## A table of band gaps for crystals that contain rhenium

Using optB86b-vdW in VASP, we calculated the band gaps of 7 crystals that contain rhenium, and the results are listed below. For the record, rVV10 was used to relax the crystal structures before these values were calculated. For mean atomic mass, the formula is all that is needed, so this column is not a calculated property.

| crystal | structure | band gap (eV) | mean atomic mass (u) |
|---|---|---|---|
| Na2ReCl6 | R-3 | 0.86 | 49.4 |
| Li2ReCl6 | R-3 | 0.83 | 45.9 |
| Ag2ReCl6 | R-3 | 0.59 | 68.3 |
| Au2ReCl6 | R-3 | 0.21 | 88.1 |
| CrReS4 | P-6m2 | 0.00 | 61.1 |
| ReSnSe2S2 | P-3m1 | 0.00 | 87.8 |
| TiReMo2Te8 | Pmm2 | 0.00 | 120.6 |

In most cases, the crystals with a higher mean atomic mass show a smaller band gap. Exceptions exist. For Au2ReCl6, the mean atomic mass is 88.1 u and the band gap 0.21 eV, for CrReS4 they are 61.1 u and 0.00 eV, so the mean atomic mass of Au2ReCl6 is higher while its band gap is larger.